Listed below are the maximum atomic spin moment, volume per atom and band gap on the k-point mesh of 18 crystals of four elements, as calculated in VASP with PBE+U. Gaps under 0.1 eV are given as zero. The mean atomic mass requires no calculation. It is obtained from the formula of each crystal.

| crystal | structure | max. spin moment of an atom (μB) | mean atomic mass (u) | volume per atom (Å³) | gap on the k-point mesh (eV) |
|---|---|---|---|---|---|
| Cs4MnFe3F12 | R-3m | 4.7 | 49.10 | 17.6 | 3.5 |
| Cs2RbNiF5 | P4/mbm | 1.8 | 56.11 | 23.1 | 3.3 |
| Li2MnAgO3 | P4_2/mnm | 3.7 | 32.10 | 11.3 | 0.0 |
| MgCrAg2F7 | Imma | 2.9 | 38.64 | 13.8 | 1.9 |
| NaVSi2O6 | C2/c | 1.9 | 22.61 | 11.2 | 2.3 |
| Cr4Co3O6F6 | I-43m | 3.1 | 31.30 | 14.4 | 1.6 |
| MnCoSi2O6 | C2/c | 4.6 | 26.60 | 11.9 | 2.7 |
| Sr2ScCrO5 | Ima2 | 2.9 | 39.13 | 14.9 | 0.9 |
| Eu2Cr2MoSi4 | P2_1/c | 6.7 | 68.47 | 17.4 | 0.0 |
| Y2MnNiO6 | P2_1/c | 3.2 | 38.74 | 11.2 | 1.9 |
| BaSr2Cr6O12 | P-6 | 3.0 | 38.88 | 11.8 | 1.9 |
| Mn4Sn2O9F2 | C2/m | 3.3 | 37.60 | 11.9 | 0.0 |
| BaSrV3O9 | Cc | 1.0 | 37.27 | 14.3 | 1.8 |
| La2CoIrO6 | P2_1/c | 2.7 | 62.50 | 12.8 | 0.0 |
| CsCoBO3 | P2_12_12_1 | 2.7 | 41.77 | 15.6 | 2.9 |
| Li2Ti3MnO8 | R-3m | 4.5 | 24.32 | 11.2 | 1.2 |
| YCr3Co4O12 | Im-3 | 3.0 | 33.63 | 9.5 | 1.1 |
| Ba2SrMn2O7 | I4/mmm | 3.3 | 48.68 | 13.8 | 0.0 |

The largest maximum atomic spin moment in the table belongs to Eu2Cr2MoSi4, at 6.7 μB, while the smallest is that of BaSrV3O9, at 1.0 μB. Within this table, the maximum atomic spin moment and the band gap on the k-point mesh show no clear relation to each other. Separating the 3 crystals that contain silicon from the remainder gives mean values of the maximum atomic spin moment of 4.4 μB and 3.1 μB, respectively.